Survey of net spin moments per atom across crystals that contain manganese

The table below lists the net spin moments per atom of 9 crystals that contain manganese, calculated with PBEsol+U in VASP. The geometries were taken from an earlier relaxation with PBEsol. The mean atomic mass given in the table is not a calculated quantity. It follows directly from the chemical formula.

```
crystal            net moment per atom (μB)  mean atomic mass (u)
TiMnO3 (Imma)                          1.00                  30.2
Mn2MoSiO7 (Cm)                         0.91                  31.4
TiMn2MoO7 (Cm)                         0.91                  33.2
Pr2TiMnO6 (Fm-3m)                      0.90                  48.1
Sr2MnSnO6 (I4/m)                       0.30                  44.5
Sr2TiMnO6 (Fm-3m)                      0.30                  37.4
TiMnPb2O6 (Fm-3m)                      0.30                  61.3
MnTl4SnF12 (R-3m)                      0.17                  67.7
MnSnO3 (R-3)                           0.00                  44.3
```

The largest net spin moment per atom in the table belongs to TiMnO3, with 1.00 μB. At the other end of the range lies MnSnO3, with 0.00 μB. Crystals with a larger net spin moment per atom tend to have a lower mean atomic mass, although the trend is not without exceptions. TiMnPb2O6 and MnSnO3 go against this tendency. TiMnPb2O6 has the larger net spin moment per atom of the two (0.30 μB against 0.00 μB). Yet its mean atomic mass is higher: 61.3 u against 44.3 u. A comparison of Mn2MoSiO7 and Pr2TiMnO6 shows that a nearly equal net spin moment per atom (0.91 μB, 0.90 μB) can go with a clearly different mean atomic mass (31.4 u, 48.1 u).